The table lists the density of states near the Fermi level and surface energy of 13 films that contain tellurium, all calculated with PBE in VASP 6.6.1.

| crystal | crystal structure | film | DOS within 0.2 eV of the Fermi level (states/eV per atom) | surface energy (J/m²) |
|---|---|---|---|---|
| CrTeC(100) | Pmn2_1 | 6.8 Å | 0.3 | 0.431 |
| Pt2TeSe2S(010) | Cm | 5.7 Å | 0.4 | 0.763 |
| TiSnTe4(110) | Imma | 5.7 Å | 0.4 | 0.144 |
| PdTe2(10-10) | CdI2 type | 17.6 Å | 0.4 | 0.397 |
| InTe(001) | rock salt | 18.9 Å | 0.5 | 0.191 |
| CdSnTe3(11-20) | R3m | 6.6 Å | 0.5 | 0.201 |
| TaNbTeC(100) | Imm2 | 9.6 Å | 0.5 | 0.774 |
| GaIn2Te3(100) | Immm | 6.5 Å | 0.5 | 0.328 |
| CoTe2(010) | Pnnm | 15.7 Å | 0.6 | 0.316 |
| NiPdTeSe(11-20) | P3m1 | 7.9 Å | 0.6 | 0.397 |
| PtTe(11-20) | R-3m | 4.0 Å | 0.7 | 0.746 |
| NiCuTe2(10-10) | P-3m1 | 3.6 Å | 0.7 | 0.390 |
| Ta2NbTe6(010) | Cm | 3.6 Å | 0.9 | 0.389 |

At the top of the range in surface energy stands TaNbTeC(100) with 0.774 J/m². At the bottom stands TiSnTe4(110) with 0.144 J/m². In this set, the surface energy does not follow the density of states near the Fermi level in any recognizable way.